### Computed outward shift of the neighbours, maximum shift of a host atom and defect formation energy for a set of point defects in crystals that contain ruthenium

Listed below are 7 point defects in crystals that contain ruthenium together with their outward shift of the neighbours, maximum shift of a host atom and defect formation energy, as calculated with PET-MAD-S 1.6 in UPET 0.3.1.

| crystal | crystal structure | defect | mean outward shift of neighbours (Å) | max. shift of a host atom (Å) | defect formation energy (eV) |
|---|---|---|---|---|---|
| Al6Cu2Ru | P-3m1 | Al-on-Cu antisite, cell of 36 atoms | 0.116 | 0.138 | 0.81 |
| Al4CuRu | R-3m | Cu vacancy, cell of 23 atoms | 0.039 | 0.042 | 1.27 |
| Ti5NbRu6 | I4/mmm | Ti vacancy (site 1 of 3), cell of 23 atoms | 0.025 | 0.147 | 3.56 |
| Pt5Ru3 | C2/m | Ru vacancy (next to 4 Pt and 8 Ru), cell of 23 atoms | −0.025 | 0.105 | 1.65 |
| Ru6WMo | Amm2 | Ru vacancy (site 1 of 4), −4.5% biaxial strain in the (11-20) plane, cell of 31 atoms | −0.033 | 0.113 | 1.97 |
| TiAlRu2 | Heusler | Ti vacancy, cell of 31 atoms | −0.054 | 0.054 | 5.69 |
| BaRu2As2 | I4/mmm | Ru-on-As antisite, cell of 25 atoms | −0.161 | 0.252 | 4.08 |

In this table, the defect formation energy and the maximum shift of a host atom show no clear relation to each other. The maximum shift of a host atom is largest for the Ru-on-As antisite in BaRu2As2 (0.252 Å) and smallest for the Cu vacancy in Al4CuRu (0.042 Å). For the 3 crystals that contain aluminium, the maximum shift of a host atom averages 0.078 Å. The other crystals in the table average 0.154 Å. Here the defects carry no charge, and their energies assume that atoms are exchanged with the pure elements.